### Calculated defect formation energy, maximum shift of a host atom and outward shift of the neighbours of point defects in crystals that contain nitrogen

We report here the defect formation energy, maximum shift of a host atom and outward shift of the neighbours of 8 point defects in crystals that contain nitrogen, each calculated with r2SCAN in the unnamed code.

```
crystal   crystal structure                                                                                defect  defect formation energy (eV)  max. shift of a host atom (Å)  mean outward shift of neighbours (Å)
YSc2InN4              I-4m2  Sc vacancy (site 1 of 2), −0.75% biaxial strain in the (001) plane, cell of 39 atoms                           9.3                           0.24                                 0.208
Sc5PN4                 R-3m                                            Sc vacancy (site 2 of 3), cell of 29 atoms                           6.4                           0.21                                 0.166
TiNb3N4               P-6m2                                                          Ti vacancy, cell of 31 atoms                           3.2                           0.13                                 0.112
ZrTi4N5                C2/m                                            N vacancy (next to 6 Ti), cell of 29 atoms                           3.2                           0.11                                 0.103
ZrTi2N3              I4/mmm                                                          Ti vacancy, cell of 29 atoms                           2.4                           0.17                                 0.098
In2CN                  R-3m                                                           C vacancy, cell of 27 atoms                          −3.3                           0.10                                 0.097
Ti2VCN2                P3m1                                            Ti vacancy (next to 6 N), cell of 23 atoms                           3.6                           0.16                                 0.068
YIn3N4                Pm-3m                                                    In-on-Y antisite, cell of 32 atoms                           3.6                           0.04                                −0.043
```

Across the table, outward shift of the neighbours and maximum shift of a host atom broadly rise together. Exceptions do occur. The Ti vacancy in TiNb3N4 has a larger outward shift of the neighbours than the Ti vacancy in ZrTi2N3 (0.112 Å against 0.098 Å), yet its maximum shift of a host atom is smaller (0.13 Å against 0.17 Å). Of all entries, the Sc vacancy in YSc2InN4 has the largest outward shift of the neighbours (0.208 Å) and the In-on-Y antisite in YIn3N4 the smallest (−0.043 Å).

The defects are neutral, and their energies refer to atoms exchanged with the pure elements.